Calculated change in volume per atom and distance to the site's neighbours for point defects in crystals that contain lithium

We calculated change in volume per atom and distance to the site's neighbours for 10 point defects in crystals that contain lithium with PET-MAD-S 1.6+D3(BJ) in UPET, and the results are collected in the table below.

| crystal | crystal structure | defect | change in volume (%) | mean distance to neighbours (Å) |
|---|---|---|---|---|
| Li2NbBiO6 | R-3 | W-doped, cell of 40 atoms | -0.243 | 1.917 |
| Na2LiSbO4 | P-6m2 | Mg-doped, −1% biaxial strain in the (0001) plane, cell of 32 atoms | 0.470 | 1.992 |
| Li2AlGaO4 | C222_1 | Zn-doped, cell of 32 atoms | 1.552 | 1.994 |
| LiNbO2 | P6_3/mmc | W-doped, cell of 32 atoms | -0.708 | 2.095 |
| LiInO2 | I4_1/amd | 25% Zn | 1.583 | 2.142 |
| LiGaPb2O6 | P-31m | In-doped, cell of 30 atoms | -0.805 | 2.173 |
| LiCu3I4 | P-43m | Br-doped, cell of 32 atoms | -1.128 | 2.490 |
| BaLiF3 | cubic perovskite | La-doped, cell of 40 atoms | -1.389 | 2.668 |
| LiGaTe2 | R3m | 14.3% Hg | 2.142 | 2.831 |
| LiIn2AgTe4 | I-4 | Na-doped, cell of 32 atoms | 1.952 | 2.912 |

The change in volume per atom is largest for LiGaTe2 with 14.3% Hg, at 2.142 %, and smallest for La-doped BaLiF3, at -1.389 %. There is no obvious pattern connecting distance to the site's neighbours with change in volume per atom in the table. Look at LiInO2 with 25% Zn and In-doped LiGaPb2O6: with distance to the site's neighbours at 2.142 Å and 2.173 Å they are close, yet the change in volume per atom is 1.583 % for one and -0.805 % for the other.